**Calculated maximum shift of a host atom, defect formation energy and outward shift of the neighbours of point defects in crystals that contain ruthenium**

The table below gives the maximum shift of a host atom, defect formation energy and outward shift of the neighbours of 7 point defects in crystals that contain ruthenium. I calculated all values with PBEsol in VASP.

```
crystal,crystal structure,defect,max. shift of a host atom (Å),defect formation energy (eV),mean outward shift of neighbours (Å)
Pt5Ru3,C2/m,"Ru-on-Pt antisite (next to 7 Pt and 5 Ru), cell of 24 atoms",0.1,-0.06,-0.03
CuAgRu,I4mm,"Ru vacancy, cell of 26 atoms",0.1,0.10,-0.02
MgRuSn4,I4/mcm,"Ru vacancy, cell of 23 atoms",0.0,2.18,-0.02
Ti5NbRu6,I4/mmm,"Ti-on-Ru antisite (next to 2 Nb and 6 Ti), cell of 24 atoms",0.0,1.02,0.01
BaRuO3,P6_3/mmc,"Ba vacancy (site 1 of 2), cell of 39 atoms",0.3,5.62,0.02
Ru6WMo,P-6m2,"W-on-Ru antisite (site 2 of 2), cell of 24 atoms",0.1,0.46,0.02
RuSi,CsCl type,"Si-on-Ru antisite, cell of 32 atoms",0.0,2.63,0.04
```

Among these crystals, the outward shift of the neighbours reaches its maximum of 0.04 Å for the Si-on-Ru antisite in RuSi and its minimum of -0.03 Å for the Ru-on-Pt antisite in Pt5Ru3. As a tendency, the defect formation energy and the outward shift of the neighbours rise together: the crystals whose defect formation energy is higher are mostly those whose outward shift of the neighbours is larger. The tendency does not hold for the Ru vacancy in MgRuSn4 and the W-on-Ru antisite in Ru6WMo. The defect formation energy is 2.18 eV for the Ru vacancy in MgRuSn4 and 0.46 eV for the W-on-Ru antisite in Ru6WMo, so it is higher for the Ru vacancy in MgRuSn4, whereas the outward shift of the neighbours of the Ru vacancy in MgRuSn4 (-0.02 Å) is smaller than that of the W-on-Ru antisite in Ru6WMo (0.02 Å).